For 8 point defects in crystals that contain silicon, we calculated the distance to the site's neighbours, substitution energy, change in volume per atom and density of states near the Fermi level with PBE, using the unnamed code. The results are collected in the following table.

\begin{tabular}{lrrrrrr}
\hline
crystal & crystal structure & defect & mean distance to neighbours (Å) & substitution energy (eV) & change in volume (\%) & DOS within 0.4 eV of the Fermi level (states/eV per atom) \\
\hline
TiTaSi4 & F222 & Zr-doped, cell of 36 atoms & 2.898 & 0.135 & 1.3 & 0.281 \\
WSiGe & Pmmn & Re-doped, cell of 24 atoms & 2.697 & 0.133 & -0.3 & 0.215 \\
Pt4Si3Ge & Pm & Cu-doped, cell of 32 atoms & 2.696 & 0.291 & -0.6 & 0.243 \\
Ti7PtSi8 & Pm & As-doped, cell of 32 atoms & 2.660 & 0.511 & 1.0 & 0.581 \\
HfTi7Si8 & Pm & V-doped, cell of 32 atoms & 2.603 & 0.816 & -0.7 & 0.431 \\
Ni5Pt3Si8 & Pm & Mn-doped, cell of 32 atoms & 2.545 & 0.142 & -0.1 & 0.312 \\
SiGe & Iba2 & Al-doped, cell of 32 atoms & 2.488 & 0.098 & 0.0 & 0.143 \\
Co2Ni2Si7Ge & Fmm2 & Cu-doped, cell of 24 atoms & 2.449 & 1.043 & 0.1 & 0.318 \\
\hline
\end{tabular}

Looking at the density of states near the Fermi level column, the values range from 0.143 states/eV per atom for Al-doped SiGe up to 0.581 states/eV per atom for As-doped Ti7PtSi8. On the whole, a higher density of states near the Fermi level tends to come with a higher substitution energy. An exception: As-doped Ti7PtSi8 has a density of states near the Fermi level of 0.581 states/eV per atom and Cu-doped Co2Ni2Si7Ge one of 0.318 states/eV per atom, so the density of states near the Fermi level of As-doped Ti7PtSi8 is higher. Even so, the substitution energy of As-doped Ti7PtSi8 (0.511 eV) is lower than that of Cu-doped Co2Ni2Si7Ge (1.043 eV).

All defects here are neutral. Their energies refer to atoms exchanged with the pure elements.